For 6 point defects in crystals that contain lithium, the defect formation energy, maximum shift of a host atom and outward shift of the neighbours were calculated with LDA, using the unnamed code, and the results are collected in the table.

```
crystal    crystal structure                                      defect  defect formation energy (eV)  max. shift of a host atom (Å)  mean outward shift of neighbours (Å)
LiTiPO5                 Pnma   O vacancy (site 1 of 4), cell of 31 atoms                          5.02                           0.23                                  -0.2
LiAg2                   P2/m                Li vacancy, cell of 23 atoms                          1.40                           0.06                                   0.0
LiFeP                 P4/nmm                Li vacancy, cell of 23 atoms                          1.83                           0.05                                   0.0
LiNbO2              P6_3/mmc         Li-on-Nb antisite, cell of 32 atoms                          2.14                           0.07                                   0.0
Li2FeNiO4              I-4m2  Li vacancy (site 1 of 2), cell of 31 atoms                          3.11                           0.10                                   0.0
Li2SiO3               Cmc2_1                Li vacancy, cell of 47 atoms                          5.71                           0.21                                   0.1
```

The maximum shift of a host atom and the defect formation energy move mostly in the same direction: a larger maximum shift of a host atom usually goes with a higher defect formation energy. The maximum shift of a host atom of the O vacancy in LiTiPO5 is larger than that of the Li vacancy in Li2SiO3, 0.23 Å compared with 0.21 Å, and still its defect formation energy is lower: 5.02 eV for the O vacancy in LiTiPO5, 5.71 eV for the Li vacancy in Li2SiO3. No crystal here exceeds the Li vacancy in Li2SiO3 in defect formation energy, which reaches 5.71 eV, and none falls below the Li vacancy in LiAg2, which comes to 1.40 eV. Each defect is taken as neutral, and any atom added or removed is exchanged with the pure element.